The table holds 15 crystals that contain titanium. It lists their band gap and net spin moment per atom. VASP 6.6.1 was used to compute these with HSEsol. The structures used here come from a relaxation with r2SCAN. The mean atomic mass does not come from the calculations. The formula fixes it.

| crystal | band gap (eV) | net moment per atom (μB) | mean atomic mass (u) |
|---|---|---|---|
| TiMnO3 (R3c) | 3.05 | 0.00 | 30.2 |
| BaTiFe2O6 (R3) | 3.06 | 0.00 | 39.3 |
| Hf2TiVO8 (Imm2) | 2.28 | 0.08 | 48.6 |
| La3TiO6 (P-62m) | 0.00 | 0.09 | 56.1 |
| Y2TiAlO6 (P4/mmm) | 0.00 | 0.09 | 34.9 |
| Lu2TiNbO7 (Cm) | 1.12 | 0.09 | 54.8 |
| Sc3TiO6 (P-62m) | 0.00 | 0.10 | 27.9 |
| LaTiAl2O6 (P-3m1) | 0.00 | 0.10 | 33.7 |
| TiVPb2O6 (P4/mmm) | 0.00 | 0.10 | 60.9 |
| TiNbO4 (I-4m2) | 0.00 | 0.12 | 34.1 |
| La6TiVO12 (P-62m) | 0.00 | 0.13 | 56.2 |
| TiTaO4 (Cmmm) | 0.00 | 0.16 | 48.8 |
| TiV2WO8 (P2) | 1.72 | 0.33 | 38.5 |
| ZrTiFe2Pb2Bi2O12 (C2) | 2.49 | 0.50 | 63.8 |
| TiMnO3 (R-3) | 3.13 | 1.00 | 30.2 |

The mean atomic mass and the net spin moment per atom seem unrelated in this set.